### Crystals of three elements, formation energy and volume per atom

Below are formation energy and volume per atom of 12 crystals of three elements, calculated with AM05 using SIESTA 5.4.2. The mean atomic mass column is taken from the formula, not calculated.

| crystal | structure | formation energy (eV/atom) | volume per atom (Å³) | mean atomic mass (u) |
|---|---|---|---|---|
| BaYO3 | Imma | -2.8362 | 16.656 | 54.85 |
| Sr3ZnO4 | Cmmm | -2.3804 | 15.414 | 49.03 |
| Zn3CdO4 | P3m1 | -1.3985 | 12.742 | 46.57 |
| ZrMoN2 | P3m1 | -1.1235 | 10.896 | 53.80 |
| LiHS | Ama2 | -0.7830 | 16.145 | 13.34 |
| Cd2SeS | R3m | -0.5846 | 27.128 | 83.96 |
| LaAl3Cu | I4mm | -0.4323 | 19.172 | 56.68 |
| TaCrP8 | C2 | -0.3500 | 15.777 | 48.07 |
| AlIn3Ni2 | Cmmm | -0.0824 | 18.096 | 81.47 |
| MgSn2Bi2 | R-3m | -0.0123 | 29.854 | 135.94 |
| Na6TeC | R-3m | 0.2424 | 27.407 | 34.69 |
| InBSb2 | Cm | 0.5026 | 21.643 | 92.29 |

The volume per atom and the formation energy tend to move together: larger volume per atom, higher formation energy. One exception is BaYO3. Its volume per atom is larger than that of ZrMoN2 (16.656 Å³ vs 10.896 Å³), but its formation energy is lower (-2.8362 eV/atom vs -1.1235 eV/atom). Mean volume per atom: 14.937 Å³ for the 3 crystals that contain oxygen, 20.680 Å³ for the others. MgSn2Bi2 has the largest volume per atom (29.854 Å³), ZrMoN2 the smallest (10.896 Å³).